Computed surface energy, band gap and electron affinity of films that contain arsenic

Calculations with r2SCAN in VASP give the surface energy, band gap and electron affinity of 10 films that contain arsenic. The table collects the results.

```
crystal,crystal structure,film,surface energy (J/m²),band gap (eV),electron affinity (eV)
Al2Ga3Sb4As(100),Imm2,4.3 Å,0.508,1.055,4.098
GaInAs2(11-20),P3m1,8.3 Å,0.488,1.566,3.819
ScAsO4(110),I4_1/amd,4.8 Å,0.952,3.994,4.235
RbPb2AsBr2(11-20),P-6m2,6.4 Å,0.321,0.847,3.770
BAs(110),zinc blende,11.8 Å,1.596,0.428,4.890
Ga2InAs2P(100),Imm2,6.1 Å,0.752,0.713,4.655
Al2In3As5(11-20),R3m,8.4 Å,0.613,1.493,3.854
Cs4CdAsP(11-20),R3m,15.5 Å,0.232,0.697,1.685
In2AsP(11-20),P3m1,8.4 Å,0.553,1.612,3.856
GaAs(001),Pa-3,10.4 Å,0.544,0.894,4.138
```

The electron affinity spans a range from 1.685 eV for Cs4CdAsP(11-20) to 4.890 eV for BAs(110). A trend is visible. Crystals with a larger electron affinity mostly show a higher surface energy. Al2Ga3Sb4As(100) is an exception. Its electron affinity is larger than that of Al2In3As5(11-20) (4.098 eV against 3.854 eV). Yet its surface energy, 0.508 J/m², is lower than that of Al2In3As5(11-20), 0.613 J/m².